**Point defects in crystals that contain zinc compared by distance to the site's neighbours and maximum atomic spin moment**

The table below gives the distance to the site's neighbours and maximum atomic spin moment of 13 point defects in crystals that contain zinc, calculated with r2SCAN+rVV10 in the unnamed plane-wave code.

```
crystal     crystal structure                      defect  mean distance to neighbours (Å)  max. spin moment of an atom (μB)
ZnO                  wurtzite  Pt-doped, cell of 36 atoms                           2.1635                               1.0
ZnAlGaO4                 Imma  Li-doped, cell of 28 atoms                           1.9576                               0.1
ZnGa2S4                 P-42m  As-doped, cell of 28 atoms                           2.4028                               0.4
TiZnO3                    R3c  As-doped, cell of 40 atoms                           2.3962                               0.3
ZnSe                 wurtzite  Pt-doped, cell of 36 atoms                           2.4931                               0.9
ZnGeN2                    R3m                    14.3% Ag                           2.1721                               0.2
ZnS                    P6_3mc  As-doped, cell of 32 atoms                           2.5581                               0.4
ZnGa2O4                spinel  Ni-doped, cell of 28 atoms                           1.9558                               1.6
Cu2ZnSnS4                 I-4  Ni-doped, cell of 32 atoms                           2.2412                               1.1
Cu2ZnSnSe4                I-4  Ni-doped, cell of 40 atoms                           2.3419                               1.2
ZnTe                 wurtzite                      25% Fe                           2.6310                               3.5
InGaZnO4                  R3m  Mn-doped, cell of 28 atoms                           2.0446                               4.2
ZnAl2O4                spinel  Se-doped, cell of 56 atoms                           2.1617                               0.4
```

In this table there is no clear relation between distance to the site's neighbours and maximum atomic spin moment. If we sort the table by distance to the site's neighbours, ZnTe with 25% Fe comes out on top with 2.6310 Å and Ni-doped ZnGa2O4 at the bottom with 1.9558 Å.